**Computed elastic constant C11 and lattice parameter a of crystals of the CsCl type**

Below you will find 10 crystals of the CsCl type with their elastic constant C11 and lattice parameter a, all of them computed with PET-OMat-S in UPET.

| crystal | C11 (GPa) | a (Å) |
|---|---|---|
| TiFe | 347.14 | 2.95 |
| FeRh | 207.27 | 3.00 |
| MnAu | 112.75 | 3.21 |
| ZnAg | 89.83 | 3.18 |
| LaAl | 70.04 | 3.80 |
| SrHg | 54.07 | 4.01 |
| CaHg | 51.72 | 3.80 |
| LaIn | 51.32 | 3.96 |
| LiIn | 41.53 | 3.41 |
| BaHg | 41.51 | 4.22 |

TiFe has the highest elastic constant C11 in the table, 347.14 GPa, and BaHg the lowest, 41.51 GPa. On the whole, the lattice parameter a tends to be smaller where the elastic constant C11 is higher. Compare SrHg and LiIn: the elastic constant C11 is higher for SrHg (54.07 GPa, against 41.53 GPa), but the lattice parameter a is larger (4.01 Å, against 3.41 Å).